Below, the substitution energy and density of states near the Fermi level of 12 point defects in crystals that contain hafnium are shown. These values were obtained from r2SCAN calculations in VASP.

| crystal | crystal structure | defect | substitution energy (eV) | DOS within 0.4 eV of the Fermi level (states/eV per atom) |
|---|---|---|---|---|
| Zr3HfN4 | Cmmm | Ti-doped, cell of 32 atoms | 0.35 | 0.3 |
| Hf2TlC | P6_3/mmc | N-doped, cell of 32 atoms | -1.45 | 0.2 |
| Hf2CN | C2/m | Ti-doped, cell of 32 atoms | 0.47 | 0.2 |
| HfB2 | P6/mmm | Ta-doped, cell of 24 atoms | 1.13 | 0.1 |
| ZrHfC | Pmn2_1 | Ti-doped, cell of 24 atoms | 0.22 | 0.6 |
| Zr4HfN4 | I4/m | Ta-doped, cell of 36 atoms | 0.86 | 0.4 |
| ZrHf2Ti2N5 | C2/m | Sn-doped, cell of 30 atoms | 6.37 | 0.3 |
| Hf2Ti4C3N3 | Cm | Si-doped, cell of 24 atoms | 3.79 | 0.3 |
| HfTi2CN2 | P3m1 | Zr-doped, cell of 24 atoms | 0.28 | 0.4 |
| HfRh3 | Cu3Au type | Zr-doped, cell of 32 atoms | 0.21 | 0.8 |
| Zr3HfC4 | Pm-3m | Ti-doped, cell of 32 atoms | 0.52 | 0.1 |
| HfTi3N4 | Cmmm | Bi-doped, cell of 32 atoms | 8.84 | 0.4 |

Of all entries, the substitution energy of Bi-doped HfTi3N4 is highest (8.84 eV). That of N-doped Hf2TlC is lowest (-1.45 eV). No clear tendency links the density of states near the Fermi level to the substitution energy in these data. A mean substitution energy of 4.82 eV is obtained for the 4 crystals that contain titanium. The remaining crystals give 0.29 eV.

All defects are taken as neutral, and their energies refer to atoms exchanged with the pure elements.